## Transverse speed of sound and Poisson's ratio of crystals that contain niobium

Below are transverse speed of sound and Poisson's ratio of 10 crystals that contain niobium. They come from HSE06 calculations run in VASP 6.6.1.

```
crystal        structure  transverse speed of sound (km/s)  Poisson's ratio
Ca2NbAlO6          Fm-3m                             5.093            0.254
Sr2NbAlO6          Fm-3m                             4.583            0.241
NbCoSi      half-Heusler                             4.233            0.259
Nb2Co2SiGe         P-4m2                             3.962            0.262
NbCoGe      half-Heusler                             3.715            0.264
NbAlPb2O6          Fm-3m                             3.358            0.279
NbRuP       half-Heusler                             3.320            0.333
NbRuAs      half-Heusler                             3.066            0.329
Nb2O5               C2/m                             2.667            0.330
NbRuBi      half-Heusler                             2.329            0.346
```

Of all entries, NbRuBi has the highest Poisson's ratio (0.346). Sr2NbAlO6 has the lowest (0.241). As a tendency, a higher Poisson's ratio goes with a lower transverse speed of sound. One exception involves Ca2NbAlO6 and Sr2NbAlO6. Of the two, Ca2NbAlO6 has the higher Poisson's ratio, 0.254 to 0.241. Its transverse speed of sound, at 5.093 km/s, is higher than the 4.583 km/s of Sr2NbAlO6. The 3 crystals that contain ruthenium have a mean Poisson's ratio of 0.336. The others average 0.270. These results do not tell us whether every crystal here can be made. Some of them exist only on paper.